**Crystals of space group P-6m2: Fermi velocity and density of states near the Fermi level**

For 8 crystals of space group P-6m2, I give the Fermi velocity and density of states near the Fermi level below. These are calculated values, obtained with PBE+SOC as implemented in GPAW 26.7.0. Before these calculations, all structures were relaxed with PBEsol. Unlike the other columns, the mean atomic mass follows from the formula alone.

```
crystal  mean Fermi velocity (×10⁵ m/s)  DOS within 0.2 eV of the Fermi level (states/eV per atom)  mean atomic mass (u)
BaLu2Zr                            2.57                                                       1.18                144.62
Re3N                               5.68                                                       0.45                143.16
HfTaN2                             4.95                                                       0.32                 96.86
NbMoAs2                            3.75                                                       0.72                 84.67
HfMoN2                             2.72                                                       0.62                 75.61
TaNbC2                             6.04                                                       0.43                 74.47
ZrHfN2                             4.88                                                       0.26                 74.43
Ni2SeS                             3.76                                                       0.62                 57.10
```

I see a tendency for a higher density of states near the Fermi level to go with a lower Fermi velocity. It is not without exceptions. Re3N and ZrHfN2 do not fit the tendency. With 0.45 states/eV per atom against 0.26 states/eV per atom, Re3N has the higher density of states near the Fermi level, while its Fermi velocity of 5.68 ×10⁵ m/s is higher than the 4.88 ×10⁵ m/s of ZrHfN2. For the 4 entries that contain nitrogen, the mean density of states near the Fermi level comes to 0.41 states/eV per atom. For the others it is 0.74 states/eV per atom.